### The density, lattice parameter a and minimum direct gap of crystals of space group P3m1 that contain tellurium

Here we turn to 11 crystals of space group P3m1 that contain tellurium. Their density, lattice parameter a and minimum direct gap, as calculated with PBE in CP2K, are listed in the table that follows. We should add that the mean atomic mass does not come from the calculations, since it is fixed by the chemical formula alone.

```
crystal    mean atomic mass (u)  density (g/cm³)  a (Å)  minimum direct gap (eV)
Zn3HgTe4                 113.39            5.949   4.46                    0.200
Zn3TeSeS                  72.46            4.904   4.11                    0.259
LiYTeO                    59.86            4.599   4.06                    0.609
Ba2TeO                   104.56            4.281   4.70                    1.253
Cd4Te3Se                 113.93            5.387   4.63                    0.299
Zn3Te2Se                  88.39            5.261   4.29                    0.566
Zn3CdTe4                 102.37            5.407   4.44                    0.698
Zn4TeSeS2                 66.53            4.714   4.04                    0.180
CdPbTe2                  143.70            5.641   4.70                    1.258
CdPbTeSe                 131.55            5.755   4.45                    1.002
ZnCdTeSe                  96.09            5.310   4.39                    0.601
```

If we separate out the 5 crystals that contain cadmium, their mean lattice parameter a comes to 4.52 Å, compared with 4.28 Å for the others. We can see a general tendency here: where the lattice parameter a is larger, the mean atomic mass is mostly higher as well. The tendency does not hold for Ba2TeO and CdPbTeSe. With a larger lattice parameter a (4.70 Å against 4.45 Å), Ba2TeO still has a lower mean atomic mass (104.56 u against 131.55 u).